# Crystals that contain aluminium: calculated elastic constants C12

The elastic constants C12 given below for 7 crystals that contain aluminium were obtained from WC calculations performed with SIESTA 5.4.2. We note that the mean atomic mass follows from the composition and was not computed.

```
crystal,structure,C12 (GPa),mean atomic mass (u)
GaAlSb2,P3m1,35,85.1
AlSb,wurtzite,38,74.4
InAlSb2,I-42d,38,96.3
Al2Au,antifluorite,90,83.6
AlFeBi2O6,R3,136,59.7
Al2NiRu,P4/mmm,145,53.4
ScAlO3,R-3,171,24.0
```

The values of elastic constant C12 span the interval between 35 GPa, for GaAlSb2, and 171 GPa, for ScAlO3. The mean atomic mass and the elastic constant C12 are inversely correlated in this set: a higher mean atomic mass is mostly accompanied by a lower elastic constant C12. A comparison of InAlSb2 and GaAlSb2 runs against this tendency. InAlSb2 has the higher mean atomic mass of the two (96.3 u against 85.1 u), while its elastic constant C12 (38 GPa) is higher than that of GaAlSb2 (35 GPa). A mean elastic constant C12 of 37 GPa is found for the 3 crystals that contain antimony, and a mean of 136 GPa for all others.